For 11 crystals that contain iron, the table lists maximum atomic spin moment and mean nearest-neighbour distance. These are calculated values, obtained with PBE in VASP 6.6.1.

| crystal | max. spin moment of an atom (μB) | mean nearest-neighbour distance (Å) |
|---|---|---|
| Fe2PdPt (I4/mmm) | 2.97 | 2.68 |
| Fe3Pt (P2/m) | 2.76 | 2.51 |
| Fe2NiOsB4 (Pm) | 1.44 | 1.98 |
| Sr2FeO4 (I4/mmm) | 2.75 | 2.10 |
| Fe2PI (R-3m) | 2.05 | 2.47 |
| Fe2Ni (Cmcm) | 2.58 | 2.49 |
| Ta2FeRu (P4/mmm) | 1.55 | 2.68 |
| MnFePdPt (P4mm) | 3.84 | 2.66 |
| HfFe2 (P6_3/mmc) | 1.81 | 2.59 |
| InFeH2O4 (Pm) | 4.02 | 1.43 |
| FeNi2O3 (P-3m1) | 3.72 | 2.12 |

The maximum atomic spin moment is largest for InFeH2O4, at 4.02 μB, and smallest for Fe2NiOsB4, at 1.44 μB. There is no obvious link between the maximum atomic spin moment and the mean nearest-neighbour distance here. Averaged over the 3 crystals that contain oxygen, the maximum atomic spin moment is 3.50 μB. For the others it is 2.38 μB.